Computed Fermi velocity and density of states near the Fermi level of crystals of space group P4/mmm

We calculated the Fermi velocity and density of states near the Fermi level of 12 crystals of space group P4/mmm with SCAN. The calculations were run in VASP 6.6.1, and the results are collected in the table below. All structures were first relaxed with PBEsol. Only then were the listed properties calculated, with a different method. The mean atomic mass needs no calculation of this kind, since it is fixed by the formula of each crystal.

```
crystal	mean Fermi velocity (×10⁵ m/s)	DOS within 0.2 eV of the Fermi level (states/eV per atom)	mean atomic mass (u)
Ti2CuPt	2.92	1.029	88.6
V2ZnAl	3.02	0.690	48.6
Ti2ZnPt	3.15	0.898	89.0
Sc2ZnAl	3.71	0.568	45.6
Ga2CoRu	4.31	0.478	74.9
Al2NiRh	4.97	0.398	53.9
ZnPbSeS	7.49	0.183	95.9
Al2CuRh	7.80	0.272	55.1
TiTaCN	7.99	0.346	63.7
HfTaCN	9.38	0.305	96.4
GaInAs2	9.72	0.347	83.6
Cu2AuSn	11.03	0.284	110.7
```

The Fermi velocity and the density of states near the Fermi level tend to run in opposite directions here. Where the Fermi velocity is higher, the density of states near the Fermi level is mostly lower. Compare GaInAs2 with ZnPbSeS: the Fermi velocity of GaInAs2 is higher (9.72 ×10⁵ m/s against 7.49 ×10⁵ m/s), while its density of states near the Fermi level is higher (0.347 states/eV per atom against 0.183 states/eV per atom). This runs against the tendency. For the 3 crystals that contain titanium, the mean density of states near the Fermi level comes to 0.758 states/eV per atom. The remaining crystals give a mean of 0.392 states/eV per atom. The highest density of states near the Fermi level in the table belongs to Ti2CuPt (1.029 states/eV per atom). The lowest density of states near the Fermi level belongs to ZnPbSeS (0.183 states/eV per atom).